# Computed elastic constant C11, elastic constant C12, elastic constant C44 and mean nearest-neighbour distance for a set of crystals with the half-Heusler structure

The following table collects elastic constant C11, elastic constant C12, elastic constant C44 and mean nearest-neighbour distance for 11 crystals with the half-Heusler structure. These are calculated values, obtained with PET-OMAD-S using UPET.

| crystal | C11 (GPa) | C12 (GPa) | C44 (GPa) | mean nearest-neighbour distance (Å) |
|---|---|---|---|---|
| TiCoSb | 265.6 | 94 | 63.69 | 2.5193 |
| LiZnSb | 76.1 | 40 | 31.41 | 2.7259 |
| ZnAgSb | 70.6 | 76 | 1.78 | 2.7467 |
| YZnPb | 81.6 | 41 | 8.58 | 2.8837 |
| VCoSi | 330.1 | 128 | 103.36 | 2.3233 |
| AlCuAg | 107.3 | 88 | 8.05 | 2.5255 |
| YPtAs | 157.0 | 91 | 39.68 | 2.7462 |
| ScNiBi | 176.2 | 51 | 54.66 | 2.6691 |
| ScCuSn | 151.9 | 47 | 54.56 | 2.6620 |
| LiZnAs | 103.3 | 35 | 47.07 | 2.5456 |
| NbRhSi | 277.8 | 137 | 94.26 | 2.5298 |

- The mean nearest-neighbour distance ranges from 2.3233 Å for VCoSi to 2.8837 Å for YZnPb.
- Crystals with a higher elastic constant C11 tend to have a smaller mean nearest-neighbour distance.
- YPtAs and LiZnAs are one example that goes against this tendency. YPtAs has the higher elastic constant C11 (157.0 GPa against 103.3 GPa), but its mean nearest-neighbour distance is larger: 2.7462 Å against 2.5456 Å.